Calculations with PBE in the unnamed code provide the maximum shift of a host atom, density of states near the Fermi level, outward shift of the neighbours and defect formation energy of 18 point defects in crystals that contain tin, which are given in the table below.

| crystal | crystal structure | defect | max. shift of a host atom (Å) | DOS within 0.4 eV of the Fermi level (states/eV per atom) | mean outward shift of neighbours (Å) | defect formation energy (eV) |
|---|---|---|---|---|---|---|
| Cu8Ag3AuSn4 | Cm | Au-on-Ag antisite (next to 2 Ag, 1 Au, 5 Cu and 4 Sn), cell of 32 atoms | 0.1 | 0.303 | 0.006 | -0.20 |
| InAg6Sn | Pmm2 | Ag vacancy (site 4 of 4), cell of 31 atoms | 0.1 | 0.316 | -0.026 | 0.57 |
| GeSn | Pmma | Sn-on-Ge antisite, cell of 32 atoms | 0.1 | 0.126 | 0.138 | -0.19 |
| CuAuSnBi | P3m1 | Au vacancy, cell of 35 atoms | 0.1 | 0.410 | -0.069 | 0.74 |
| Si2GeSn | R3m | Ge-on-Sn antisite, cell of 52 atoms | 0.1 | 0.093 | -0.140 | -0.36 |
| Si2Ge3Sn3 | P3m1 | Sn-on-Si antisite (next to 1 Ge and 3 Sn), cell of 32 atoms | 0.2 | 0.098 | 0.148 | 0.20 |
| MgTiSnTe4 | – | Sn-on-Mg antisite, sheet, cell of 28 atoms | 0.2 | 0.547 | 0.157 | 0.61 |
| Si5Ge3Sn6 | Cm | Sn-on-Si antisite (next to 2 Si and 2 Sn), cell of 28 atoms | 0.2 | 0.114 | 0.182 | 0.15 |
| Ni3Cu2AgSn2 | Cmmm | Sn-on-Cu antisite (next to 8 Ni and 4 Sn), cell of 32 atoms | 0.2 | 0.495 | 0.044 | 1.00 |
| Cu3AuSn4 | P2/m | Sn-on-Cu antisite (site 1 of 3), cell of 32 atoms | 0.2 | 0.369 | 0.180 | 0.80 |
| Si2GeSnC2 | P3m1 | Si-on-Sn antisite (site 2 of 2), cell of 36 atoms | 0.2 | 0.132 | -0.233 | -1.47 |
| Mg2Sn2As3 | R3m | Mg vacancy (3-fold site), cell of 27 atoms | 0.3 | 0.366 | -0.018 | 1.13 |
| Ge7Sn | Amm2 | Ge vacancy (site 5 of 5), cell of 31 atoms | 0.3 | 0.208 | -0.077 | 2.43 |
| CaLaSn | P6_3/mmc | Sn-on-Ca antisite, cell of 36 atoms | 0.3 | 0.731 | -0.125 | 0.16 |
| Si3GeSn2C4 | P3m1 | Ge-on-C antisite (next to 1 Si), cell of 40 atoms | 0.5 | 0.104 | 0.475 | 2.88 |
| Sn6As3I2Cl | C2/m | I-on-As antisite (site 2 of 2), cell of 36 atoms | 0.5 | 0.210 | 0.392 | 0.45 |
| Si6GeSnC6 | R3m | C-on-Si antisite (site 2 of 6), cell of 42 atoms | 0.7 | 0.113 | -0.171 | 2.35 |
| SnP3 | R-3m | P vacancy, cell of 31 atoms | 0.8 | 0.247 | 0.091 | 1.28 |

Sorting the crystals by outward shift of the neighbours gives no recognizable order in the defect formation energy. The largest outward shift of the neighbours is found for the Ge-on-C antisite in Si3GeSn2C4 and the smallest for the Si-on-Sn antisite in Si2GeSnC2.

Only neutral defects are treated, and the exchange of atoms is taken with respect to the pure elements.